# Volume per atom and Young's modulus: values for crystals that contain magnesium

Listed here are 16 crystals that contain magnesium with their volume per atom and Young's modulus. The values were calculated with MACE-MPA-0+D3(BJ), using MACE. Mean atomic masses are derived from the formulae, not from the calculations.

```
crystal       structure  volume per atom (Å³)  Young's modulus (GPa)  mean atomic mass (u)
Mg2SiGeO6          C2/m                 8.711                    244                    25
Mg2TiGeO6            R3                10.114                    225                    27
MgZnSiO4     I2_12_12_1                11.491                    102                    26
MgZnSnO4         Pmc2_1                11.771                    120                    39
MgZnO2           Pmn2_1                11.976                    116                    30
Mg4ZrGeO8           I-4                13.177                     79                    28
MgIn4CdO8         F-43m                13.565                    132                    52
MgS           rock salt                16.993                    148                    28
MgSn5O6            Pmm2                17.921                     50                    59
MgCdCl4            P2/c                23.148                     39                    46
MgCdCl4            C2/m                23.160                     36                    46
MgHgS2             P3m1                24.183                     36                    72
MgZnCd2Se4           Pm                26.643                     41                    79
Mg3Zn2CdTe6        P3m1                31.964                     38                    90
Mg3Cd3Te5Se          Cm                33.012                     31                    94
Mg2Cd4Te5Se          Cm                33.377                     31                   101
```

The 3 crystals that contain germanium have a mean Young's modulus of 183 GPa, against 71 GPa for the others. As a rule, though not without exceptions, the crystals whose Young's modulus is higher have the smaller volume per atom. The tendency does not hold for MgS and MgZnSiO4. With a Young's modulus of 148 GPa, MgS exceeds MgZnSiO4 (102 GPa), while its volume per atom of 16.993 Å³ is larger than the 11.491 Å³ of MgZnSiO4. A further exception is found in MgIn4CdO8 and MgZnO2. Although the Young's modulus of MgIn4CdO8 is higher, at 132 GPa compared with 116 GPa, its volume per atom (13.565 Å³) is larger than that of MgZnO2 (11.976 Å³).